### Crystals of space group Cm compared by maximum zone-centre phonon frequency without LO shift and volume per atom

For 14 crystals of space group Cm, maximum zone-centre phonon frequency without LO shift and volume per atom were calculated with PET-OMAD-S, using UPET 0.3.1. The results are collected below. The mean atomic mass is not a calculated result. It follows from the chemical formula.

```
crystal       max. phonon at Γ, no LO shift (cm⁻¹)  mean atomic mass (u)  volume per atom (Å³)
In6SbAs5                                     220.9                    99                  29.3
Li2HgSnSe3S                                  385.3                    75                  24.8
Ge3SnS4                                      279.1                    58                  20.7
ZnCdHgTe3                                    177.2                   127                  32.1
Ca2Si2As3Br3                                 401.9                    60                  26.8
HfSiGeN4                                     932.0                    48                  10.6
SnPb4Te2Se3                                  145.7                   144                  29.9
BiSb3Te4Se2                                  166.2                   124                  30.5
Al2GaAs2P                                    410.0                    51                  22.0
TaNbN                                        594.8                    96                  13.2
AlIn2As2N                                    667.6                    70                  21.3
Tl2CdSnSb4                                   176.3                   141                  35.4
Hg4Te2SeS                                    304.7                   146                  33.2
Cu2HgSnSeS3                                  321.2                    78                  21.6
```

Crystals with larger volumes per atom mostly have higher mean atomic masses as well. The trend does not always hold. Ca2Si2As3Br3 has a larger volume per atom than TaNbN (26.8 Å³ against 13.2 Å³), yet its mean atomic mass is lower: 60 u compared with 96 u.

Tl2CdSnSb4 and HfSiGeN4 mark the two ends of the range in volume per atom, with 35.4 Å³ and 10.6 Å³. Averaged over the 3 crystals that contain nitrogen, the volume per atom is 15.0 Å³. For the remaining crystals it is 27.8 Å³.